## Values of surface energy and mean nearest-neighbour distance for films with (11-20) faces

For each of 18 films with (11-20) faces, the table gives the surface energy and mean nearest-neighbour distance as calculated with MACE-MPA-0+D3(BJ) in MACE.

| crystal | crystal structure | film | surface energy (J/m²) | mean nearest-neighbour distance (Å) |
|---|---|---|---|---|
| Cd2TeSe(11-20) | R3m | 4.5 Å | 0.3 | 2.652 |
| MgHgTeSe(11-20) | R3m | 13.5 Å | 0.3 | 2.660 |
| ZnHgSeS(11-20) | R3m | 4.1 Å | 0.4 | 2.380 |
| BaHgO2(11-20) | R-3m | 4.2 Å | 0.5 | 2.111 |
| In2SbAs(11-20) | R3m | 9.1 Å | 0.6 | 2.685 |
| MnCdSe2(11-20) | R3m | 6.4 Å | 0.6 | 2.523 |
| Ga2In3As3P2(11-20) | R3m | 6.3 Å | 0.7 | 2.460 |
| In2PN(11-20) | P3m1 | 7.8 Å | 0.7 | 2.223 |
| AlGaInAs3(11-20) | P3m1 | 8.3 Å | 0.7 | 2.477 |
| Al2InP2N(11-20) | P3m1 | 5.6 Å | 0.7 | 2.156 |
| Al3InSb3As(11-20) | R3m | 17.3 Å | 0.9 | 2.576 |
| ZnCdO2(11-20) | R3m | 5.1 Å | 1.0 | 1.979 |
| CdSiN2(11-20) | R3m | 4.8 Å | 1.1 | 1.815 |
| Li2TaSbO6(11-20) | R-3 | 5.2 Å | 1.2 | 1.925 |
| MgPbO3(11-20) | R3c | 5.4 Å | 1.3 | 2.074 |
| ScGaN2(11-20) | P3m1 | 5.1 Å | 1.7 | 1.930 |
| LiNbO2(11-20) | P6_3/mmc | 7.2 Å | 2.0 | 2.025 |
| GaAlN2(11-20) | P3m1 | 4.8 Å | 2.3 | 1.847 |

In2SbAs(11-20) has the largest mean nearest-neighbour distance in the table, 2.685 Å. The smallest is that of CdSiN2(11-20), 1.815 Å. The table shows a broad inverse relation between mean nearest-neighbour distance and surface energy: a larger mean nearest-neighbour distance usually accompanies a lower surface energy.

Counter to this, Al3InSb3As(11-20) combines a larger mean nearest-neighbour distance than BaHgO2(11-20) (2.576 Å against 2.111 Å) with a higher surface energy (0.9 J/m² against 0.5 J/m²). CdSiN2(11-20) and GaAlN2(11-20) have almost the same mean nearest-neighbour distance (1.815 Å and 1.847 Å) but clearly different surface energy (1.1 J/m² and 2.3 J/m²).